# A table of work function and mean nearest-neighbour distance for sheets that contain bismuth

We look at 8 sheets that contain bismuth in this table. The columns hold the work function and mean nearest-neighbour distance. Every value was calculated with GPAW 26.7.0 using PBE.

| crystal | work function (eV) | mean nearest-neighbour distance (Å) |
|---|---|---|
| ZrHfBi2Br2 | 4.256 | 2.845 |
| TaBiSe4 | 5.511 | 2.639 |
| TaBiTe2Se2 | 5.197 | 2.696 |
| NiBiSbTe4 | 4.352 | 2.897 |
| Bi3Se4 | 4.583 | 2.926 |
| ZrSnBi2Br2 | 4.346 | 2.918 |
| HfBiCl | 3.909 | 2.797 |
| ZrGeBi2Br2 | 4.301 | 2.840 |

Now compare mean nearest-neighbour distance and work function. In this table there is no clear relation between them. Start with the extremes. TaBiSe4 has the largest work function in the table, at 5.511 eV. HfBiCl has the smallest, at 3.909 eV.